The longitudinal speed of sound, Poisson's ratio, maximum zone-centre phonon frequency without LO shift and volume per atom of crystals that contain indium from calculation

We start with 13 crystals that contain indium. Their longitudinal speed of sound, Poisson's ratio, maximum zone-centre phonon frequency without LO shift and volume per atom were calculated with SevenNet-l3i5 in SevenNet, and the table shows the results.

```
crystal          longitudinal speed of sound (km/s)  Poisson's ratio  max. phonon at Γ, no LO shift (cm⁻¹)  volume per atom (Å³)
Ga2In3Sb5 (C2)                                3.144           0.3138                                 180.8                  33.7
In4BiAsP2 (R3m)                               3.540           0.3030                                 313.5                  30.4
AlInBiP (P3m1)                                3.607           0.3136                                 373.5                  30.2
In3Te2S (P-3m1)                               3.220           0.3366                                 118.7                  28.0
AlGaInP3 (Imm2)                               5.606           0.2643                                 392.2                  22.7
YInP2 (P4/mmm)                                4.857           0.3370                                 271.2                  22.2
Lu3In2P5 (C2/m)                               4.270           0.3459                                 286.0                  21.2
Al2GaInS6 (R3)                                5.841           0.3487                                 358.8                  19.2
MgHfInC (P-6m2)                               3.912           0.3072                                 505.7                  18.2
MnGaInO4 (R3m)                                5.748           0.3662                                 573.2                  12.6
ScGaInN3 (P3m1)                               6.224           0.3766                                 573.4                  11.6
AlGaInN3 (I4mm)                               6.604           0.3148                                 664.4                  11.3
InB2N3 (Cmc2_1)                               7.597           0.3502                                 999.8                   8.4
```

The volume per atom runs against the longitudinal speed of sound here. In most pairs of crystals, the one with the higher longitudinal speed of sound has the smaller volume per atom. Look at AlGaInP3 and MgHfInC to see that the rule is not strict: AlGaInP3 has a higher longitudinal speed of sound (5.606 km/s against 3.912 km/s), but a larger volume per atom (22.7 Å³ against 18.2 Å³). Of all the crystals in the table, InB2N3 has the highest longitudinal speed of sound, at 7.597 km/s, and Ga2In3Sb5 the lowest longitudinal speed of sound, at 3.144 km/s.